Calculations with r2SCAN in GPAW 26.7.0 supplied the mean nearest-neighbour distances for the 10 crystals that contain tantalum listed here. Mean atomic masses follow from the chemical formulas and are therefore not computed quantities.

| crystal | structure | mean nearest-neighbour distance (Å) | mean atomic mass (u) |
|---|---|---|---|
| TaAl | Cmmm | 2.8249 | 104 |
| TiTa5Ru6 | P2/m | 2.6432 | 130 |
| KTaS3 | cubic perovskite | 2.6214 | 63 |
| Ta5SiB2 | I4/mcm | 2.3641 | 119 |
| ZrTa7C8 | P2/m | 2.2323 | 91 |
| Ta3NbW2C6 | P-62m | 2.2271 | 90 |
| TaNbN2 | Amm2 | 2.2226 | 75 |
| TaNb3V2N6 | P3m1 | 2.1681 | 54 |
| Ta2VWN4 | P3m1 | 2.1584 | 82 |
| KNaTa2O6 | R3 | 2.0434 | 52 |

The largest mean nearest-neighbour distance in the table belongs to TaAl (2.8249 Å), the smallest to KNaTa2O6 (2.0434 Å). Crystals with a higher mean atomic mass tend, on the whole, to have a larger mean nearest-neighbour distance as well. The trend fails for Ta3NbW2C6 against KTaS3: Ta3NbW2C6 leads in mean atomic mass (90 u against 63 u), but its mean nearest-neighbour distance is smaller (2.2271 Å against 2.6214 Å).